# Computed surface energy and mean nearest-neighbour distance of selected films that contain iron

14 films that contain iron are listed below with their surface energy and mean nearest-neighbour distance. All values were calculated with MEAM in LAMMPS 22 Jul 2025.

| crystal | crystal structure | film | surface energy (J/m²) | mean nearest-neighbour distance (Å) |
|---|---|---|---|---|
| Fe4Ni(100) | C2/m | 17.5 Å | 2.3 | 2.439 |
| Fe4Co(001) | I4/mmm | 14.3 Å | 2.5 | 2.468 |
| AlFe(110) | CsCl type | 16.3 Å | 1.7 | 2.500 |
| FeNi3(111) | Cu3Au type | 6.0 Å | 1.9 | 2.483 |
| AlFe3(110) | Fm-3m | 6.1 Å | 2.1 | 2.470 |
| Fe5Ni(11-20) | R-3m | 5.8 Å | 1.5 | 2.325 |
| Fe5Co(010) | Cmmm | 4.0 Å | 2.3 | 2.409 |
| MnFeNi2(110) | P4mm | 3.5 Å | 1.9 | 2.420 |
| Fe2Co(100) | Fmmm | 7.1 Å | 2.4 | 2.422 |
| Fe2CoNi(100) | I4/mmm | 3.6 Å | 2.1 | 2.396 |
| MnFe2Ni9(0001) | P-3m1 | 6.1 Å | 1.8 | 2.480 |
| FeCo(100) | C2/m | 4.2 Å | 2.5 | 2.410 |
| FePd(10-10) | NiAs type | 7.0 Å | 1.8 | 2.617 |
| FePt(101) | P4/mmm | 13.1 Å | 2.3 | 2.618 |

For FePt(101) the mean nearest-neighbour distance is 2.618 Å, the largest mean nearest-neighbour distance listed. For Fe5Ni(11-20) it is 2.325 Å, the smallest mean nearest-neighbour distance listed. Sorting by the mean nearest-neighbour distance gives no recognizable order in the surface energy. MnFeNi2(110) (2.420 Å) and Fe2Co(100) (2.422 Å) match in mean nearest-neighbour distance. Their surface energy differs: 1.9 J/m² for MnFeNi2(110), 2.4 J/m² for Fe2Co(100).